Crystals of space group C2/m: density, minimum optical phonon frequency and minimum direct gap

Given below are density, minimum optical phonon frequency and minimum direct gap of 8 crystals of space group C2/m, as calculated with PBE using GPAW. The mean atomic mass is given by the chemical formula alone and was not calculated.

| crystal | mean atomic mass (u) | density (g/cm³) | min. optical phonon at Γ (cm⁻¹) | minimum direct gap (eV) |
|---|---|---|---|---|
| Cs2BrCl | 95.3 | 3.35 | 34.0 | 4.4 |
| Sr2ZrSnO6 | 48.1 | 5.75 | 61.9 | 3.8 |
| NaAuBr3 | 91.9 | 4.73 | 23.4 | 0.4 |
| K5Br2Cl3 | 46.2 | 2.25 | 52.1 | 4.6 |
| NaAuO2 | 63.0 | 7.31 | 97.6 | 1.4 |
| LiAg3Cl4 | 59.0 | 4.67 | 36.1 | 1.5 |
| Mg3ZnO4 | 25.3 | 4.31 | 146.3 | 3.5 |
| AlInCu2O4 | 41.6 | 5.63 | 99.5 | 1.0 |

Where the minimum optical phonon frequency is higher, the mean atomic mass is usually lower. Against this trend, the mean atomic mass of NaAuO2 (63.0 u) is higher than that of K5Br2Cl3 (46.2 u), even though the minimum optical phonon frequency of NaAuO2 (97.6 cm⁻¹) is higher than that of K5Br2Cl3 (52.1 cm⁻¹). A mean minimum optical phonon frequency of 101.3 cm⁻¹ is found for the 4 crystals that contain oxygen, against 36.4 cm⁻¹ for the rest.